Calculated defect formation energy and maximum shift of a host atom for 19 oxygen interstitials are tabulated here. Method: PBE, program: VASP.

\begin{tabular}{lrrrr}
\hline
crystal & crystal structure & defect & defect formation energy (eV) & max. shift of a host atom (Å) \\
\hline
SrPt2 & cubic Laves & O interstitial, cell of 25 atoms & -0.37 & 0.354 \\
KMgBi & P4/nmm & O interstitial, cell of 25 atoms & -2.51 & 0.419 \\
Ga4GeO8 & C2/m & O interstitial, cell of 27 atoms & 2.13 & 0.936 \\
SrSi2 & I4\_1/amd & O interstitial, cell of 31 atoms & -3.10 & 0.247 \\
AlInO3 & R3c & O interstitial, cell of 41 atoms & 2.75 & 0.500 \\
Ba2HfTiO6 & Amm2 & O interstitial, cell of 31 atoms & 1.20 & 0.776 \\
ScN & rock salt & O interstitial, cell of 33 atoms & 1.34 & 0.375 \\
HfO2 & Pbca & O interstitial, cell of 25 atoms & 1.38 & 0.736 \\
Se & P3\_121 & O interstitial, cell of 28 atoms & -0.32 & 0.462 \\
In5CuSe4S4 & Cmm2 & O interstitial, cell of 29 atoms & -0.27 & 0.441 \\
LiBC & P6\_3/mmc & O interstitial, cell of 55 atoms & -0.18 & 0.265 \\
Pd & fcc & O interstitial, cell of 28 atoms & 1.09 & 0.222 \\
Ga2O3 & R-3c & O interstitial, cell of 41 atoms & 5.95 & 0.738 \\
ZrTiN2 & P4/mmm & O interstitial, cell of 33 atoms & -0.08 & 0.551 \\
NbW2Si6 & C2/m & O interstitial, cell of 28 atoms & 0.43 & 0.219 \\
Ti2CN & R-3m & O interstitial, cell of 29 atoms & 1.70 & 0.217 \\
Zr3PtS8 & R-3m & O interstitial, cell of 25 atoms & 2.39 & 0.038 \\
Si5GeN8 & Pm & O interstitial, cell of 29 atoms & 1.53 & 0.192 \\
W3Si5Ge & Cm & O interstitial, cell of 28 atoms & 1.24 & 0.316 \\
\hline
\end{tabular}

In this set, the maximum shift of a host atom does not follow the defect formation energy in any clear way. Averaged over the 5 crystals that contain oxygen, the maximum shift of a host atom is 0.737 Å, against 0.308 Å for the remaining ones. The O interstitial in Ga4GeO8 has the largest maximum shift of a host atom (0.936 Å), the O interstitial in Zr3PtS8 the smallest (0.038 Å).

Defect energies are for neutral defects, with atoms exchanged with the pure elements.